We calculated the maximum atomic spin moment and gap between filled and empty levels of 11 hydrogen interstitials in crystals that contain oxygen with PBE, using SIESTA. The results are summarized in the table. The crystal structures had been relaxed with PBEsol before these calculations.

| crystal | crystal structure | defect | max. spin moment of an atom (μB) | gap between filled and empty levels (eV) |
|---|---|---|---|---|
| Ba4Ti2PtO10 | Cmce | H interstitial, cell of 35 atoms | 0.52 | 0.653 |
| YAlO3 | R32 | H interstitial, cell of 41 atoms | 0.34 | 0.284 |
| SiO2 | P3_221 | H interstitial, cell of 28 atoms | 0.53 | 1.043 |
| Si2CO6 | C2 | H interstitial, cell of 37 atoms | 0.56 | 1.858 |
| ScIn2Cu3O6 | C2/m | H interstitial, cell of 37 atoms | 0.20 | 0.000 |
| W3MoO12 | P4 | H interstitial, cell of 33 atoms | 0.71 | 0.194 |
| YNbO4 | P2/c | H interstitial, cell of 25 atoms | 0.48 | 0.024 |
| WO3 | ReO3 type | H interstitial, cell of 33 atoms | 0.77 | 0.036 |
| ZrHfTiGeO8 | I-4 | H interstitial, cell of 25 atoms | 0.42 | 0.000 |
| NaRhO2 | R-3m | H interstitial, cell of 29 atoms | 0.56 | 0.601 |
| Mg3B2O6 | Pnnm | H interstitial, cell of 45 atoms | 0.27 | 1.060 |

No clear trend links the maximum atomic spin moment to the gap between filled and empty levels in the data shown.